Ionisation energy and band gap for sheets that contain titanium, as calculated

The table below lists the ionisation energy and band gap of 7 sheets that contain titanium, all calculated with r2SCAN+rVV10 in VASP. The atomic positions and cell shapes come from an earlier relaxation with r2SCAN+D3(BJ).

```
crystal,form,ionisation energy (eV),band gap (eV)
ZrHf2TiS8,single layer,6.58,0.96
TiCl3,2 layers,5.62,0.50
Zr2HfTiSe8,2 layers,5.78,0.37
Zr2TiSe6,2 layers,5.74,0.31
TiGeTe6,2 layers,4.92,0.50
HfTiSe2S2,single layer,5.88,0.40
Hf2TiSe6,2 layers,5.69,0.29
```

The band gap ranges from 0.29 eV for Hf2TiSe6 up to 0.96 eV for ZrHf2TiS8. For these crystals, the ionisation energy does not rise or fall in any regular way with the band gap. If we take the 4 crystals that contain selenium, their band gap averages 0.34 eV. For the rest of the table the average is 0.65 eV.